**Properties of crystals of two elements: band gaps**

Calculations with vdW-DF-cx, performed in SIESTA, provide the band gaps of the 10 crystals of two elements shown below. The crystal structures were relaxed beforehand with rVV10. The chemical formula fixes the mean atomic mass, so this quantity requires no calculation.

```
crystal	structure	band gap (eV)	mean atomic mass (u)
SnC	P3m1	0.000	65.36
PdSe2	Pa-3	0.000	88.12
SiC	P3m1	0.000	20.05
TaC	P3m1	0.000	96.48
TiC	P3m1	0.000	29.94
WTe2	P6_3/mmc	0.844	146.35
GeS	Pnma	1.242	52.34
CdCl2	R-3m	3.336	61.10
ZnCl2	R-3m	4.270	45.43
MgCl2	R-3m	5.596	31.74
```

A mean band gap of 4.401 eV is found for the 3 crystals that contain chlorine, against 0.298 eV for all others in the table. For the crystals listed, the band gap varies without any clear dependence on the mean atomic mass.